GPAW was used with WC to calculate the densities of states near the Fermi level of the 12 crystals that contain copper tabulated below. The crystal structures had been relaxed beforehand with r2SCAN, not with the method used for these calculations. The mean atomic mass is not a calculated result. It follows directly from the chemical formula.

```json
[
  {"crystal": "Cu3Sn", "structure": "P6_3/mmc", "mean atomic mass (u)": 77.34, "DOS within 0.2 eV of the Fermi level (states/eV per atom)": 0.26},
  {"crystal": "MgCdCu2O4", "structure": "P4mm", "mean atomic mass (u)": 40.98, "DOS within 0.2 eV of the Fermi level (states/eV per atom)": 0.27},
  {"crystal": "CaCu2Ge2", "structure": "I4/mmm", "mean atomic mass (u)": 62.49, "DOS within 0.2 eV of the Fermi level (states/eV per atom)": 0.31},
  {"crystal": "CuSbTe2", "structure": "R-3m", "mean atomic mass (u)": 110.13, "DOS within 0.2 eV of the Fermi level (states/eV per atom)": 0.33},
  {"crystal": "NiCu2Ag3Bi2", "structure": "R3m", "mean atomic mass (u)": 115.92, "DOS within 0.2 eV of the Fermi level (states/eV per atom)": 0.34},
  {"crystal": "Al4CuRu", "structure": "P4/mmm", "mean atomic mass (u)": 45.42, "DOS within 0.2 eV of the Fermi level (states/eV per atom)": 0.35},
  {"crystal": "FeCu3Se2S2", "structure": "Cmm2", "mean atomic mass (u)": 58.57, "DOS within 0.2 eV of the Fermi level (states/eV per atom)": 0.37},
  {"crystal": "LuCu5", "structure": "P6/mmm", "mean atomic mass (u)": 82.12, "DOS within 0.2 eV of the Fermi level (states/eV per atom)": 0.51},
  {"crystal": "ZrTaCu2", "structure": "P-6m2", "mean atomic mass (u)": 99.82, "DOS within 0.2 eV of the Fermi level (states/eV per atom)": 0.63},
  {"crystal": "Cu2Ir", "structure": "P-3m1", "mean atomic mass (u)": 106.44, "DOS within 0.2 eV of the Fermi level (states/eV per atom)": 0.71},
  {"crystal": "ZrCu", "structure": "Cm", "mean atomic mass (u)": 77.39, "DOS within 0.2 eV of the Fermi level (states/eV per atom)": 0.99},
  {"crystal": "TiCu", "structure": "WC type", "mean atomic mass (u)": 55.71, "DOS within 0.2 eV of the Fermi level (states/eV per atom)": 1.17}
]
```

The highest density of states near the Fermi level in the table belongs to TiCu (1.17 states/eV per atom), and the lowest to Cu3Sn (0.26 states/eV per atom). No consistent link between density of states near the Fermi level and mean atomic mass is apparent in these data.